# Formation energies for a set of crystals that contain molybdenum

Below are the formation energies of 9 crystals that contain molybdenum. The values are results of rVV10 calculations carried out with VASP. The mean atomic mass depends only on the formula and is therefore not a calculated result.

```
crystal            formation energy (eV/atom)  mean atomic mass (u)
WMoTe4 (Pmmn)                          -0.069                 131.7
WMoTe4 (C2/m)                          -0.069                 131.7
NbWMo2Te8 (P-6m2)                      -0.161                 124.1
NbMoTe4 (P2_1/m)                       -0.258                 116.5
PtMo3Te2Se6 (Pm)                       -0.309                 101.0
MoSn3Se8 (P-3m1)                       -0.252                  90.3
MoSiGe (I4mm)                          -0.155                  65.6
ReMoO6 (P2_1/m)                        -1.856                  47.3
WMo3O12 (Pm)                           -2.144                  41.5
```

Crystals with a higher mean atomic mass mostly also have a higher formation energy. NbMoTe4 has a higher mean atomic mass than MoSiGe (116.5 u against 65.6 u), but its formation energy is lower (-0.258 eV/atom against -0.155 eV/atom). Averaged over the 5 crystals that contain tellurium, the formation energy is -0.173 eV/atom, compared with -1.102 eV/atom for the remaining crystals.